Below are c-axis phonon-limited electron mobility at 300 K and effective electron mass of 6 crystals that contain silver, calculated with r2SCAN using VASP. For the mobility, the bands were fitted to HSE06 in VASP, and the electron–phonon couplings come from a GGA in Quantum ESPRESSO. Unlike the other columns, the mean atomic mass needs no calculation beyond the formula.

```
crystal,c-axis phonon-limited electron mobility at 300 K (cm²/(V s)),electron mass (mₑ),mean atomic mass (u)
YAgS2 (P3m1),12,0.9,65.22
AlAgO2 (P6_3/mmc),179,0.5,41.71
GaAgO2 (R-3m),367,0.3,52.40
SrAg2S2 (P-3m1),203,0.2,73.50
AlAgTe2 (P-4m2),1075,0.1,97.51
SrAg2Se2 (P-3m1),338,0.1,92.26
```

On the whole, c-axis phonon-limited electron mobility at 300 K runs against effective electron mass: where the effective electron mass is larger, the c-axis phonon-limited electron mobility at 300 K tends to be lower. GaAgO2 and SrAg2S2 go against this: GaAgO2 has the larger effective electron mass of the two (0.3 mₑ against 0.2 mₑ), yet its c-axis phonon-limited electron mobility at 300 K is higher, 367 cm²/(V s) against 203 cm²/(V s). At the top of the range in c-axis phonon-limited electron mobility at 300 K stands AlAgTe2 with 1075 cm²/(V s). At the bottom stands YAgS2 with 12 cm²/(V s).